Effective electron mass, effective hole mass and band gap in crystals that contain strontium

The effective electron mass, effective hole mass and band gap of 7 crystals that contain strontium follow. They were calculated with VASP 6.6.1, using LDA. The atomic positions and cells were relaxed with r2SCAN before this step.

| crystal | electron mass (mₑ) | hole mass (mₑ) | band gap (eV) |
|---|---|---|---|
| BaSrCa2Sb2O (I4mm) | 0.151 | 0.20 | 0.567 |
| Sr3Si2As4 (C2/c) | 0.410 | 0.35 | 0.831 |
| SrTiBi2O6 (R32) | 0.842 | 0.56 | 0.639 |
| Sr2Sb2S3O2 (C2/m) | 0.351 | 0.59 | 1.014 |
| BaSrTi2O6 (Pmm2) | 0.622 | 1.18 | 1.877 |
| Sr3HfTiO7 (I4mm) | 0.648 | 1.39 | 1.784 |
| Sr3Si2P4 (C2/c) | 0.397 | 1.59 | 0.875 |

BaSrTi2O6 has the largest band gap in the table, 1.877 eV. BaSrCa2Sb2O has the smallest band gap, 0.567 eV. In most cases a larger effective hole mass goes with a larger band gap. This is a tendency, not a law. Not every pair fits. For Sr3Si2P4 the effective hole mass is 1.59 mₑ and the band gap is 0.875 eV. For BaSrTi2O6 they are 1.18 mₑ and 1.877 eV. The band gap of Sr3Si2P4 is smaller, although its effective hole mass is larger. Of the crystals listed, 3 contain titanium. Mean band gap: 1.433 eV. Mean for the remainder: 0.822 eV.

Measured band gaps are usually larger than those from LDA.